# Table of crystals that contain gallium with transverse speed of sound and estimated Vickers hardness

What follows is a table of 9 crystals that contain gallium. The transverse speed of sound and estimated Vickers hardness in it were calculated at the MACE-MPA-0 level with MACE 0.3.16.

| crystal | structure | transverse speed of sound (km/s) | estimated Vickers hardness (GPa) |
|---|---|---|---|
| AlGaInSb3 | Pmn2_1 | 2.096 | 3.3 |
| Ga4InSb4P | I-4 | 2.204 | 3.9 |
| AlGa3SbAs3 | Amm2 | 2.415 | 4.2 |
| Ga7InAs8 | Pm | 2.374 | 4.3 |
| AlGa2As3 | I-4m2 | 2.718 | 5.1 |
| AlGaIn2AsP3 | Cm | 2.845 | 5.2 |
| Ga3BAs4 | P-43m | 2.688 | 5.6 |
| Ga3As2P | P3m1 | 2.835 | 5.8 |
| Ga2AsP | P-4m2 | 3.013 | 6.3 |

In this set, Ga2AsP has the highest estimated Vickers hardness, 6.3 GPa, and AlGaInSb3 the lowest, 3.3 GPa. There is a general tendency for the transverse speed of sound to be higher when the estimated Vickers hardness is higher, but it is a tendency, not a strict rule. For Ga7InAs8 and AlGa3SbAs3, the estimated Vickers hardness is 4.3 GPa and 4.2 GPa, and the transverse speed of sound is 2.374 km/s and 2.415 km/s. Here the crystal with the higher estimated Vickers hardness has the lower transverse speed of sound, against the tendency. The mean estimated Vickers hardness is 3.8 GPa for the 3 crystals that contain antimony and 5.4 GPa for all the others.